Calculations with LDA in VASP were carried out for 11 point defects in crystals that contain silicon. The table gives the resulting maximum atomic spin moment and gap between filled and empty levels. All calculations start from geometries relaxed with r2SCAN.

```
crystal    crystal structure                                      defect  max. spin moment of an atom (μB)  gap between filled and empty levels (eV)
HfSiO4              I4_1/amd                  Fe-doped, cell of 48 atoms                             1.490                                      0.13
YScSiO5                   C2                  Cl-doped, cell of 32 atoms                             0.347                                      0.15
BeSiAs2                I-42d                As vacancy, cell of 31 atoms                             0.101                                      0.00
SrSiO3                  C2/c                   B-doped, cell of 30 atoms                             0.368                                      0.38
Si7Ge2C3                  Cm  Si vacancy (site 7 of 7), cell of 35 atoms                             0.001                                      0.00
YScSi2O7                  C2                  Ga-doped, cell of 33 atoms                             0.423                                      0.03
SiC                   P6_3mc           Co interstitial, cell of 73 atoms                             0.561                                      0.00
SiO2                  P3_221                   N-doped, cell of 27 atoms                             0.527                                      0.39
BeSiN2                Pna2_1                  Bi-doped, cell of 64 atoms                             0.160                                      0.23
ScInSi2O7                 C2           Sc interstitial, cell of 34 atoms                             0.401                                      0.31
Si                   diamond                  Cr-doped, cell of 54 atoms                             2.195                                      0.22
```

Comparing the maximum atomic spin moment with the gap between filled and empty levels across the table reveals no clear pattern. The maximum atomic spin moment ranges from 0.001 μB for the Si vacancy in Si7Ge2C3 to 2.195 μB for Cr-doped Si.